**Band gaps of crystals that contain indium**

Calculations with HSEsol in VASP supply the band gaps of 19 crystals that contain indium, which the following table sets side by side. Before these calculations, PBEsol relaxes the crystal structures. The mean atomic mass does not come from the calculations. It follows directly from the chemical formula.

| crystal | band gap (eV) | mean atomic mass (u) |
|---|---|---|
| LaInO3 (cubic perovskite) | 3.172 | 60.3 |
| YIn2BiO6 (P-3m1) | 2.213 | 62.4 |
| Li4VInO6 (Cm) | 4.013 | 24.1 |
| Y6ScInN8 (C2/m) | 1.399 | 50.3 |
| GaInN2 (R3m) | 1.234 | 53.1 |
| VInO4 (I4_1/a) | 3.028 | 38.3 |
| InHF2 (P4/mmm) | 2.331 | 38.5 |
| GaInO3 (R32) | 3.239 | 46.5 |
| ZnIn2Te4 (I-4) | 1.561 | 115.1 |
| In2Si2O7 (C2/m) | 4.599 | 36.2 |
| Al2GaInO6 (P-6m2) | 3.490 | 33.5 |
| GaIn4Sb2P3 (Cm) | 0.209 | 86.5 |
| InHgSnO4 (Pmc2_1) | 0.000 | 71.2 |
| In3SbAsP (P3m1) | 0.000 | 95.4 |
| In6TeO12 (R-3) | 2.574 | 53.1 |
| ScGa2InO6 (P-3m1) | 3.756 | 39.5 |
| Ga3InP4 (P-43m) | 2.018 | 56.0 |
| Al5Ga2InSb2As6 (Pm) | 1.366 | 67.6 |
| GaInO3 (R-3) | 3.316 | 46.5 |

Crystals with a larger band gap mostly have a lower mean atomic mass. Compare LaInO3 with Y6ScInN8. The band gap is larger for LaInO3, 3.172 eV against 1.399 eV, and still the mean atomic mass of LaInO3 is higher: 60.3 u against 50.3 u. Among the crystals, 3 contain antimony. Their mean band gap is 0.525 eV, against 2.621 eV for all the others.